Calculated distance to the site's neighbours and change in volume per atom for point defects in crystals that contain nitrogen

What follows is a table of distance to the site's neighbours and change in volume per atom for 13 point defects in crystals that contain nitrogen, computed with CHGNet 0.3.0 in the chgnet package.

```
crystal   crystal structure                                              defect  mean distance to neighbours (Å)  change in volume (%)
GaInN2               Pmn2_1                                               25% S                           2.5178                17.835
WN                  WC type                                            12.5% La                           2.4190                 6.770
YN                rock salt                                            12.5% Sr                           2.5742                 2.732
Ga3AlN4                  Pm                          In-doped, cell of 32 atoms                           2.1330                 2.142
WMo3N4                P-3m1                          Bi-doped, cell of 32 atoms                           2.3771                 1.879
Al7InN8                P3m1                                            3.57% Cd                           2.1692                 1.728
Zr3N2O3              Cmc2_1                                               25% C                           2.2208                 1.545
ZrTi2CN2               P3m1                                             12.5% B                           2.2197                 1.356
TiN               rock salt                                            6.25% Pd                           2.2404                 1.050
MoN                P6_3/mmc                                               25% W                           2.1998                 0.729
Al2InPN2               P3m1                                             12.5% C                           2.0713                 0.425
LaTaN2O                Fmmm                                             6.25% C                           2.0970                 0.394
ScInN2                 R-3m  7.69% Ti, +1.6% biaxial strain in the (0001) plane                           2.1879                -0.797
```

There is a tendency for change in volume per atom and distance to the site's neighbours to rise together: where the change in volume per atom is larger, the distance to the site's neighbours is usually larger too. Compare In-doped Ga3AlN4 with TiN with 6.25% Pd: In-doped Ga3AlN4 has the larger change in volume per atom, 2.142 % against 1.050 %, while its distance to the site's neighbours of 2.1330 Å is smaller than the 2.2404 Å of TiN with 6.25% Pd. Of all entries, GaInN2 with 25% S shows the largest change in volume per atom, 17.835 %, and ScInN2 with 7.69% Ti the smallest, -0.797 %.